Using VASP with PBE, we computed the density of states near the Fermi level, mean nearest-neighbour distance and formation energy of 9 crystals that contain copper. The table gives the values.

```
crystal	structure	DOS within 0.2 eV of the Fermi level (states/eV per atom)	mean nearest-neighbour distance (Å)	formation energy (eV/atom)
CuPt3	Cu3Au type	0.857	2.7537	-0.12
CuPtIrRu	P4mm	0.741	2.6605	-0.03
GaCuBiI	P6_3mc	0.527	2.5994	0.18
SrCu2Sb2	P-4m2	0.399	2.7717	-0.08
CuAuSn2	Pmma	0.363	2.7211	-0.09
CuInS2	C2/m	0.291	2.5171	-0.30
AlCu4Si	P-6m2	0.282	2.4494	-0.03
Cu6SnSb	Pmm2	0.221	2.6446	0.03
BaCu2PbO4	Amm2	0.190	2.0846	-1.20
```

There was a general trend in the table for the density of states near the Fermi level to be higher when the mean nearest-neighbour distance was larger. An exception to this was found in SrCu2Sb2 compared with CuPtIrRu: 2.7717 Å against 2.6605 Å for the mean nearest-neighbour distance, which is larger for SrCu2Sb2, but 0.399 states/eV per atom against 0.741 states/eV per atom for the density of states near the Fermi level, which is lower for SrCu2Sb2.

The mean nearest-neighbour distance hardly separated CuPt3 (2.7537 Å) from SrCu2Sb2 (2.7717 Å). The density of states near the Fermi level did: 0.857 states/eV per atom for CuPt3, 0.399 states/eV per atom for SrCu2Sb2. At the top of the range for density of states near the Fermi level was CuPt3 with 0.857 states/eV per atom. At the bottom was BaCu2PbO4 with 0.190 states/eV per atom.